Each row is one of 9 point defects in crystals that contain aluminium. The columns give the density of states near the Fermi level and substitution energy. These are calculated values, obtained with PBEsol in VASP 6.6.1.

```
crystal,crystal structure,defect,DOS within 0.4 eV of the Fermi level (states/eV per atom),substitution energy (eV)
Al4Ni3Cu,P4/mmm,"Pd-doped, cell of 32 atoms",0.32,-0.4
Y2Al3SiSn,Cm,"Sb-doped, cell of 28 atoms",0.28,-0.2
Ta2NbAl12W,Pmmm,"Zn-doped, cell of 32 atoms",0.19,-0.1
ZnAl4Pd,R-3m,"Ga-doped, cell of 24 atoms",0.31,-0.1
MgAl3,Cmmm,"Si-doped, cell of 32 atoms",0.35,0.2
Hf3Al2WC2,P3m1,"B-doped, cell of 32 atoms",0.35,0.2
Al3Cu,C2/m,"Si-doped, cell of 36 atoms",0.34,0.3
Al2CuIr,P6_3mc,"Au-doped, cell of 32 atoms",0.36,0.6
AlRu,R-3m,"Sn-doped, −1.5% biaxial strain in the (111) plane, cell of 32 atoms",0.69,1.3
```

In most cases, the density of states near the Fermi level is higher where the substitution energy is higher. This is a tendency, not a rule. Zn-doped Ta2NbAl12W is an exception. Its substitution energy is higher than that of Pd-doped Al4Ni3Cu (-0.1 eV against -0.4 eV). Yet its density of states near the Fermi level is lower: 0.19 states/eV per atom against 0.32 states/eV per atom. The highest substitution energy belongs to Sn-doped AlRu (1.3 eV). The lowest substitution energy belongs to Pd-doped Al4Ni3Cu (-0.4 eV).

The defects listed have no charge. Their energies use the pure elements as the source and sink of atoms.